# Table of layer spacing, energy above the bulk and mean nearest-neighbour distance for sheets that contain selenium

The table lists the layer spacing, energy above the bulk and mean nearest-neighbour distance of 12 sheets that contain selenium, calculated with SevenNet-l3i5+D3(BJ) in SevenNet 0.13.0.

```
crystal	form	layer spacing (Å)	energy above the bulk (J/m²)	mean nearest-neighbour distance (Å)
WSeS	5 layers	6.0557	0.614	2.455
MoSeS	4 layers	6.1118	0.555	2.450
ZnCd3Se4	5 layers	4.7238	0.467	2.628
ZrSe2	2 layers	6.1492	0.461	2.695
ZrHf2Se6	3 layers	6.1407	0.449	2.674
HfSe2	4 layers	6.1447	0.445	2.670
Sb2Te2Se	2 layers	9.8492	0.429	2.924
Bi2Se3	2 layers	9.5376	0.391	2.902
HfSn3Se8	3 layers	6.1298	0.356	2.700
SnSe2	4 layers	6.1547	0.344	2.728
GaSe	2 layers	7.9823	0.319	2.462
AlSe	2 layers	5.2714	0.306	2.476
```

There is a tendency for the mean nearest-neighbour distance to be larger when the layer spacing is larger. GaSe and HfSn3Se8 go against this tendency. GaSe has the larger layer spacing (7.9823 Å against 6.1298 Å), yet its mean nearest-neighbour distance is smaller: 2.462 Å against 2.700 Å. Sb2Te2Se has the largest mean nearest-neighbour distance in the table, 2.924 Å, and MoSeS has the smallest mean nearest-neighbour distance, 2.450 Å.